The table below lists the maximum shift of a host atom and defect formation energy of 6 point defects in crystals that contain titanium, calculated with PET-OMAD-S in UPET 0.3.1.

| crystal | crystal structure | defect | max. shift of a host atom (Å) | defect formation energy (eV) |
|---|---|---|---|---|
| ZrHf3Ti2N6 | P2/m | C interstitial, cell of 25 atoms | 1.30 | 4.36 |
| Ti | hcp | B interstitial, cell of 37 atoms | 0.12 | −0.02 |
| TiAs | P6_3/mmc | As vacancy (site 2 of 2), cell of 31 atoms | 0.09 | 3.46 |
| Zr3TiN4 | Pm-3m | Zr-on-Ti antisite, cell of 32 atoms | 0.06 | −0.42 |
| TiZnGa2 | P4/mmm | Zn-on-Ti antisite, cell of 32 atoms | 0.06 | 2.47 |
| HfTi3CN3 | P4/mmm | Hf-on-Ti antisite (next to 6 N), cell of 32 atoms | 0.03 | −0.10 |

For defect formation energy, the extremes are the C interstitial in ZrHf3Ti2N6 with 4.36 eV and the Zr-on-Ti antisite in Zr3TiN4 with −0.42 eV. Crystals with a higher defect formation energy mostly have a larger maximum shift of a host atom as well. Compared with the B interstitial in Ti, the As vacancy in TiAs has the higher defect formation energy (3.46 eV against −0.02 eV), but its maximum shift of a host atom, 0.09 Å, is smaller than the 0.12 Å of the B interstitial in Ti.

All defects here carry no charge. Their energies refer to atoms exchanged with the pure elements.